### Calculated volume per atom and formation energy for crystals that contain silicon

This entry records volume per atom and formation energy of 7 crystals that contain silicon. The values were calculated with AM05, using SIESTA 5.4.2. The mean atomic mass came from the formula, not from the calculations.

| crystal | structure | mean atomic mass (u) | volume per atom (Å³) | formation energy (eV/atom) |
|---|---|---|---|---|
| Si10Ge5Sn | P1 | 47.67 | 22.0 | 0.04 |
| Y2CdSiO6 | R-3 | 41.43 | 11.7 | −2.78 |
| TaSiC2 | P3m1 | 58.26 | 12.2 | 0.02 |
| NbSiC2 | P3m1 | 36.25 | 12.2 | 0.05 |
| Mg2Zn2SiSnO8 | Imm2 | 32.44 | 10.7 | −2.15 |
| TiSiO4 | I-4m2 | 23.32 | 10.1 | −2.82 |
| SiGePb2O8 | Pm | 53.59 | 11.6 | −1.27 |

The highest formation energy was found for NbSiC2, at 0.05 eV/atom. The lowest formation energy was that of TiSiO4, at −2.82 eV/atom. Where the volume per atom was larger, the formation energy was mostly higher too.

Si10Ge5Sn and NbSiC2 did not fit the tendency. Si10Ge5Sn had the larger volume per atom, 22.0 Å³ against 12.2 Å³, and still the lower formation energy, 0.04 eV/atom against 0.05 eV/atom. Y2CdSiO6 and SiGePb2O8 had nearly the same volume per atom (11.7 Å³ and 11.6 Å³) but clearly different formation energy: −2.78 eV/atom against −1.27 eV/atom.